For 12 films that contain lead, the mean nearest-neighbour distance, band gap and density of states near the Fermi level were calculated with PBEsol, using GPAW, and are given in the following table.

| crystal | crystal structure | film | mean nearest-neighbour distance (Å) | band gap (eV) | DOS within 0.2 eV of the Fermi level (states/eV per atom) |
|---|---|---|---|---|---|
| PbBi2(001) | – | 7 Å, Bi at the surface | 3.4275 | 0.00 | 0.6 |
| NaPb(110) | P4/mmm | 7.1 Å | 3.2899 | 0.00 | 0.7 |
| MgPb(100) | – | 11 Å, Mg at the surface | 3.1312 | 0.00 | 0.5 |
| BaMg2Pb2(100) | P4/nmm | 4.9 Å | 3.0473 | 0.00 | 0.5 |
| Tl2SnPbTe4(100) | C2/m | 7.4 Å | 3.0388 | 0.00 | 0.7 |
| LiPb(110) | CsCl type | 5.0 Å | 3.0183 | 0.00 | 0.6 |
| GaSn2Pb2(100) | P2/c | 18.3 Å | 2.9007 | 0.00 | 0.4 |
| YAuPb(110) | half-Heusler | 14.3 Å | 2.8838 | 0.00 | 0.4 |
| ScPb2Se3(001) | – | 8 Å, Pb at the surface | 2.7816 | 0.00 | 0.5 |
| Ge2SnPb(100) | Pmn2_1 | 6.6 Å | 2.7103 | 0.00 | 0.4 |
| Mg2HgPbS4(110) | – | 11 Å, Pb at the surface | 2.5991 | 0.00 | 0.1 |
| Si5Pb(11-20) | P3m1 | 6.0 Å | 2.3797 | 0.00 | 0.4 |

The mean nearest-neighbour distance ranges from 2.3797 Å for Si5Pb(11-20) to 3.4275 Å for PbBi2(001). The mean nearest-neighbour distance and the density of states near the Fermi level tend to rise together across the table. Of MgPb(100) and LiPb(110), it is MgPb(100) that has the larger mean nearest-neighbour distance (3.1312 Å, against 3.0183 Å for LiPb(110)). Its density of states near the Fermi level, however, is lower: 0.5 states/eV per atom against 0.6 states/eV per atom.